We calculated the minimum direct gap, ionisation energy and electron affinity of 9 films with (0001) faces with RPBE, using GPAW 26.7.0, and collected the results in the table below. Structural relaxation had been performed beforehand with PBE.

```
crystal           crystal structure                    film  minimum direct gap (eV)  ionisation energy (eV)  electron affinity (eV)
CaMg2Sb2(0001)                P-3m1                  22.7 Å                    1.629                    3.84                   2.719
Si3N4(0001)                  P6_3/m                   4.4 Å                    1.291                    5.58                   4.378
In2O3(0001)                    R-3c                  12.3 Å                    1.276                    6.22                   4.939
Ge15As2N18(0001)                  –  8 Å, As at the surface                    0.971                    5.21                   4.318
Ge15P2N18(0001)                   –   8 Å, P at the surface                    0.971                    5.44                   4.487
Ge15Sb2N18(0001)                  –  8 Å, Sb at the surface                    0.758                    4.82                   4.066
Ge3N4(0001)                       –   8 Å, N at the surface                    0.689                    5.65                   4.957
SiSn(0001)                    P-6m2        14.1 Å, H-capped                    0.342                    4.26                   3.922
Sn(0001)                   P6_3/mmc         7.7 Å, H-capped                    0.255                    4.54                   4.290
```

The highest ionisation energy in the table was found for In2O3(0001), at 6.22 eV, and the lowest for CaMg2Sb2(0001), at 3.84 eV. A higher ionisation energy was, as a rule, accompanied by a larger electron affinity. One deviation concerned Si3N4(0001) and Ge15P2N18(0001). Although Si3N4(0001) had the higher ionisation energy, with 5.58 eV against 5.44 eV, its electron affinity (4.378 eV) was smaller than that of Ge15P2N18(0001) (4.487 eV).